Crystals that contain oxygen, with calculated degree of spin polarisation near the Fermi level and density of states near the Fermi level

For 9 crystals that contain oxygen, the degree of spin polarisation near the Fermi level and density of states near the Fermi level were calculated with PBEsol in Quantum ESPRESSO and collected in the table below. The geometries used here came from an earlier relaxation with PBE. Unlike the other columns, the mean atomic mass was derived from the formula rather than calculated.

| crystal | mean atomic mass (u) | degree of spin polarisation (%) | DOS within 0.2 eV of the Fermi level (states/eV per atom) |
|---|---|---|---|
| CdCuO2 (R3m) | 52.0 | 31.81 | 0.80 |
| Ba2ZrFeO6 (Fm-3m) | 51.8 | 95.71 | 0.39 |
| CrCd2O4 (I4/mmm) | 48.7 | 84.24 | 0.32 |
| Ba2VNiO6 (P4/mmm) | 48.0 | 73.65 | 0.54 |
| CdCu2O3 (I-4m2) | 47.9 | 37.46 | 0.52 |
| Sr2TiRuO6 (P4/mmm) | 42.0 | 20.66 | 0.36 |
| TiNbO4 (I-4m2) | 34.1 | 67.88 | 0.61 |
| CrFeO3 (R32) | 31.2 | 14.12 | 0.86 |
| Ca2TiCrO6 (P4/mmm) | 27.6 | 99.60 | 0.30 |

Ca2TiCrO6 showed the highest degree of spin polarisation near the Fermi level in the table (99.60 %), while the lowest degree of spin polarisation near the Fermi level, 14.12 %, was found for CrFeO3. Crystals with a higher density of states near the Fermi level tended to have a lower degree of spin polarisation near the Fermi level. The tendency did not hold for Ba2VNiO6 and Sr2TiRuO6. With a higher density of states near the Fermi level (0.54 states/eV per atom against 0.36 states/eV per atom), Ba2VNiO6 nevertheless had the higher degree of spin polarisation near the Fermi level of the two (73.65 % against 20.66 %).